### Crystals that contain oxygen, calculated band gap and effective electron mass

The band gap and effective electron mass of 7 crystals that contain oxygen were calculated with GLLB-SC, using GPAW 26.7.0, and are given in the table. Geometries come from an earlier relaxation with PBE. The mean atomic mass is fixed by the formula and is not a result of the runs.

```json
[
  {"crystal": "Au2BiAsO8 (C2)", "mean atomic mass (u)": 67.15, "band gap (eV)": 2.57, "electron mass (mₑ)": 1.7},
  {"crystal": "Ta3NbO10 (Pmm2)", "mean atomic mass (u)": 56.84, "band gap (eV)": 3.95, "electron mass (mₑ)": 0.8},
  {"crystal": "Y2O3 (P-3m1)", "mean atomic mass (u)": 45.16, "band gap (eV)": 7.51, "electron mass (mₑ)": 0.9},
  {"crystal": "BaSrTi2O6 (P4/mmm)", "mean atomic mass (u)": 41.67, "band gap (eV)": 3.74, "electron mass (mₑ)": 0.8},
  {"crystal": "ZrO2 (Pbcn)", "mean atomic mass (u)": 41.07, "band gap (eV)": 7.41, "electron mass (mₑ)": 1.5},
  {"crystal": "MgCu2O4 (I4_1/a)", "mean atomic mass (u)": 30.77, "band gap (eV)": 1.21, "electron mass (mₑ)": 1.8},
  {"crystal": "NaAlO2 (R-3m)", "mean atomic mass (u)": 20.49, "band gap (eV)": 8.45, "electron mass (mₑ)": 0.4}
]
```

Effective electron mass tends to be smaller where band gap is larger. One exception: the band gap of ZrO2 is larger than that of BaSrTi2O6, 7.41 eV against 3.74 eV, yet its effective electron mass, 1.5 mₑ, is larger than 0.8 mₑ. Y2O3 and ZrO2 have nearly equal band gap (7.51 eV, 7.41 eV) but clearly different effective electron mass (0.9 mₑ, 1.5 mₑ).